Crystals that contain oxygen: shear modulus and lattice thermal conductivity at 300 K

Here are 9 crystals that contain oxygen, and for each one we've got the shear modulus and lattice thermal conductivity at 300 K, computed with PBEsol using Quantum ESPRESSO.

\begin{tabular}{lrr}
\hline
crystal & shear modulus (GPa) & lattice thermal conductivity at 300 K (W/(m K)) \\
\hline
Cs2HgO2 (I4/mmm) & 9.38 & 1.2 \\
Sr2TiO4 (I4/mmm) & 80.42 & 5.2 \\
NaBO2 (I-42d) & 93.26 & 10.1 \\
YCuO2 (P6\_3/mmc) & 34.70 & 17.7 \\
Mg2ZnO3 (I4/mmm) & 104.54 & 17.9 \\
HfO2 (rutile) & 105.33 & 23.7 \\
BPO4 (I-4) & 59.66 & 47.4 \\
SiGeO4 (Cmmm) & 166.14 & 47.8 \\
SiO2 (I4\_1/amd) & 156.18 & 83.7 \\
\hline
\end{tabular}

SiO2 has the highest lattice thermal conductivity at 300 K here, 83.7 W/(m K). At the other end is Cs2HgO2, with 1.2 W/(m K). Roughly speaking, crystals with a higher lattice thermal conductivity at 300 K tend to have a higher shear modulus too.

YCuO2 and Sr2TiO4 don't follow the trend. The lattice thermal conductivity at 300 K of YCuO2 is 17.7 W/(m K), that of Sr2TiO4 5.2 W/(m K), yet YCuO2 has the lower shear modulus: 34.70 GPa against 80.42 GPa. YCuO2 and Mg2ZnO3 show that matching lattice thermal conductivity at 300 K doesn't mean matching shear modulus: 17.7 W/(m K) and 17.9 W/(m K) for lattice thermal conductivity at 300 K, but 34.70 GPa and 104.54 GPa for shear modulus.